# Calculated elastic constant C13 and estimated Vickers hardness of crystals that contain aluminium

For 10 crystals that contain aluminium, the elastic constant C13 and estimated Vickers hardness listed here come from calculations with CHGNet 0.3.0, carried out in the chgnet package.

\begin{tabular}{lrrr}
\hline
crystal & structure & C13 (GPa) & estimated Vickers hardness (GPa) \\
\hline
AlN & wurtzite & 162 & 10.6 \\
InAlN2 & P3m1 & 113 & 8.5 \\
AlIn3N4 & R3m & 91 & 3.4 \\
GaAlP2 & P-4m2 & 66 & 2.7 \\
Al2BAs3 & P3m1 & 54 & 1.8 \\
AlAs & wurtzite & 54 & 1.8 \\
GaAlAs2 & P-4m2 & 47 & 1.6 \\
GaAlSb2 & P-4m2 & 40 & 0.9 \\
AlSb & wurtzite & 38 & 1.2 \\
InAlSb2 & P3m1 & 29 & 0.4 \\
\hline
\end{tabular}

Broadly speaking, a higher estimated Vickers hardness goes hand in hand with a higher elastic constant C13 in this table. The trend does not always hold. AlSb has a higher estimated Vickers hardness than GaAlSb2 (1.2 GPa against 0.9 GPa), yet its elastic constant C13 is lower: 38 GPa compared with 40 GPa. Going down the group for one element while the rest stays fixed pushes the estimated Vickers hardness downwards without interruption: GaAlP2 2.7 GPa, GaAlAs2 1.6 GPa, GaAlSb2 0.9 GPa.